# Calculated band gaps for crystals that contain cadmium

For 12 crystals that contain cadmium, the band gaps were calculated with PBE0 in VASP 6.6.1 and collected in the table below. The crystal structures had been relaxed beforehand with PBEsol. The mean atomic mass listed for each crystal followed from its formula and was not computed. The calculations did not settle whether each of these crystals can be made. Some of them exist only on paper.

```
crystal           band gap (eV)  mean atomic mass (u)
CdHgTeSe (R3m)            0.949                129.89
CdPb3Se4 (R-3m)           1.377                131.24
Cd4TeSeS2 (P3m1)          1.501                 90.04
Cd2TeSe (P3m1)            1.780                107.85
CdTe (P6_3mc)             2.277                120.00
ZnCd2Te3 (Imm2)           2.358                112.17
ZnCdSeS (P3m1)            2.395                 72.21
Cd5HgS6 (Pm)              2.480                 79.58
CdS (wurtzite)            2.935                 72.23
CdTiO3 (Pnma)             4.397                 41.65
CdTiO3 (R3c)              4.865                 41.65
Ta2CdO6 (C2/m)            6.079                 63.37
```

A higher mean atomic mass mostly went together with a smaller band gap. The tendency did not hold for CdTe and Cd4TeSeS2. With a higher mean atomic mass (120.00 u against 90.04 u), CdTe nevertheless had the larger band gap of the two (2.277 eV against 1.501 eV).